**Calculated density of states near the Fermi level and defect formation energy of point defects in crystals that contain copper**

Given below: density of states near the Fermi level and defect formation energy of 10 point defects in crystals that contain copper. All values were calculated with r2SCAN, using VASP.

```
crystal,crystal structure,defect,DOS within 0.4 eV of the Fermi level (states/eV per atom),defect formation energy (eV)
Al6CuPt,P4/mmm,"Cu-on-Al antisite (site 1 of 3), cell of 32 atoms",0.4,0.1
Cu2Sb,P4/nmm,"Cu vacancy (12-fold site), cell of 23 atoms",0.3,0.4
Al4CuPt,I422,"Cu-on-Al antisite, cell of 24 atoms",0.3,0.7
Al6Cu2Ru,P-3m1,"Cu vacancy, cell of 35 atoms",0.3,1.0
AlGaCu,half-Heusler,"Cu vacancy, cell of 23 atoms",0.3,1.3
CuAu5Sn6,R-3,"N interstitial, cell of 25 atoms",0.3,1.7
LuZnCuAs2,P3m1,"Cu interstitial, cell of 31 atoms",0.2,1.7
NbCuPd6,P4/mmm,"Cu-on-Nb antisite, cell of 32 atoms",0.8,2.0
CuAu7,Fm-3m,"N interstitial, cell of 33 atoms",0.3,3.1
ThCu2Si2,I4/mmm,"Cu interstitial, cell of 26 atoms",0.3,3.3
```

Defect formation energy: maximum 3.3 eV (the Cu interstitial in ThCu2Si2), minimum 0.1 eV (the Cu-on-Al antisite in Al6CuPt). Defect formation energy and density of states near the Fermi level appear unrelated in these data. Average defect formation energy of the 4 crystals that contain aluminium: 0.8 eV. Of the others: 2.0 eV.